**Computed density of states near the Fermi level and work function of films that contain niobium**

Here are the density of states near the Fermi level and work function for 16 films that contain niobium. All values were calculated with PBEsol, using SIESTA 5.4.2. The structures used here come from an earlier relaxation with PBE, not with the method used for these values.

```json
[
  {"crystal": "TaNbC2(110)", "crystal structure": "P4/mmm", "film": "4.5 Å", "DOS within 0.2 eV of the Fermi level (states/eV per atom)": 0.36, "work function (eV)": 3.338},
  {"crystal": "NbMoAs4(100)", "crystal structure": "C2/m", "film": "16.8 Å", "DOS within 0.2 eV of the Fermi level (states/eV per atom)": 0.48, "work function (eV)": 4.715},
  {"crystal": "Hf2NbSi6(110)", "crystal structure": "–", "film": "11 Å, Nb at the surface", "DOS within 0.2 eV of the Fermi level (states/eV per atom)": 0.45, "work function (eV)": 3.647},
  {"crystal": "TiNbN2(11-20)", "crystal structure": "P3m1", "film": "9.6 Å", "DOS within 0.2 eV of the Fermi level (states/eV per atom)": 0.55, "work function (eV)": 3.176},
  {"crystal": "NbMoN2(11-20)", "crystal structure": "P6_3/mmc", "film": "7.2 Å", "DOS within 0.2 eV of the Fermi level (states/eV per atom)": 0.61, "work function (eV)": 3.673},
  {"crystal": "NbMnAs2(10-10)", "crystal structure": "P-3m1", "film": "12.4 Å", "DOS within 0.2 eV of the Fermi level (states/eV per atom)": 0.70, "work function (eV)": 4.750},
  {"crystal": "ScNbInC(10-10)", "crystal structure": "P6_3mc", "film": "8.4 Å", "DOS within 0.2 eV of the Fermi level (states/eV per atom)": 0.77, "work function (eV)": 2.908},
  {"crystal": "TiNb2MoN4(11-20)", "crystal structure": "P-6m2", "film": "4.4 Å", "DOS within 0.2 eV of the Fermi level (states/eV per atom)": 0.48, "work function (eV)": 3.456},
  {"crystal": "TiNbSi4(010)", "crystal structure": "Amm2", "film": "7.1 Å", "DOS within 0.2 eV of the Fermi level (states/eV per atom)": 0.48, "work function (eV)": 4.420},
  {"crystal": "NbN(10-10)", "crystal structure": "NiAs type", "film": "10.3 Å", "DOS within 0.2 eV of the Fermi level (states/eV per atom)": 0.54, "work function (eV)": 3.146},
  {"crystal": "Nb6C5(110)", "crystal structure": "C2/m", "film": "13.6 Å", "DOS within 0.2 eV of the Fermi level (states/eV per atom)": 0.44, "work function (eV)": 2.807},
  {"crystal": "TaNbN2(11-20)", "crystal structure": "P-6m2", "film": "6.0 Å", "DOS within 0.2 eV of the Fermi level (states/eV per atom)": 0.59, "work function (eV)": 3.721},
  {"crystal": "NbReSi4(100)", "crystal structure": "C2/m", "film": "15.9 Å", "DOS within 0.2 eV of the Fermi level (states/eV per atom)": 0.39, "work function (eV)": 5.007},
  {"crystal": "Nb2CN(11-20)", "crystal structure": "R-3m", "film": "4.7 Å", "DOS within 0.2 eV of the Fermi level (states/eV per atom)": 0.58, "work function (eV)": 3.888},
  {"crystal": "NbC(001)", "crystal structure": "rock salt", "film": "11.2 Å", "DOS within 0.2 eV of the Fermi level (states/eV per atom)": 0.36, "work function (eV)": 3.661},
  {"crystal": "Nb2WMo2(010)", "crystal structure": "Fmm2", "film": "9.1 Å", "DOS within 0.2 eV of the Fermi level (states/eV per atom)": 0.89, "work function (eV)": 4.221}
]
```

Although NbMoN2(11-20) and NbC(001) are close in work function (3.673 eV against 3.661 eV), their densities of states near the Fermi level are well apart, at 0.61 states/eV per atom and 0.36 states/eV per atom. The density of states near the Fermi level does not follow the work function in any obvious pattern here.